Here we give the gap between filled and empty levels and maximum atomic spin moment of 12 point defects in crystals that contain strontium. The values come from PBE calculations in CP2K 2026.2. The atomic positions and cells had been relaxed with PBEsol before these runs.

```
crystal,crystal structure,defect,gap between filled and empty levels (eV),max. spin moment of an atom (μB)
Ba5SrO6,C2/m,"O vacancy (next to 4 Ba and 2 Sr), cell of 23 atoms",0.00,0.00
Sr2ZnN2,I4/mmm,"Al-doped, cell of 25 atoms",0.00,0.26
Sr3HfTi2O9,Cmmm,"Bi-doped, cell of 30 atoms",0.16,0.36
Sr4Sb2O,I4/mmm,5% Bi,0.00,0.46
Sr2BBrN2,R-3m,"Sr vacancy, cell of 23 atoms",0.55,0.53
Sr2NCl,R-3m,"Sr vacancy, +1% biaxial strain in the (0001) plane, cell of 27 atoms",0.32,0.67
SrLi2Nb2O7,Cmcm,"N-doped, cell of 24 atoms",0.00,0.71
Ba2SrTi3O9,Amm2,11.1% N,0.30,0.85
BaSrTi2O6,R3m,16.7% N,0.00,0.86
BaSrMgTeO6,F-43m,16.7% N,0.00,0.88
Sr2NiMoO6,I4/m,"Sr vacancy, cell of 39 atoms",0.00,1.25
Sr2NiWO6,I4/m,"Mo-doped, cell of 40 atoms",1.06,1.63
```

Mo-doped Sr2NiWO6 has the largest maximum atomic spin moment in the table, 1.63 μB. The O vacancy in Ba5SrO6 has the smallest, 0.00 μB. Knowing the maximum atomic spin moment of a crystal here does not tell us much about its gap between filled and empty levels.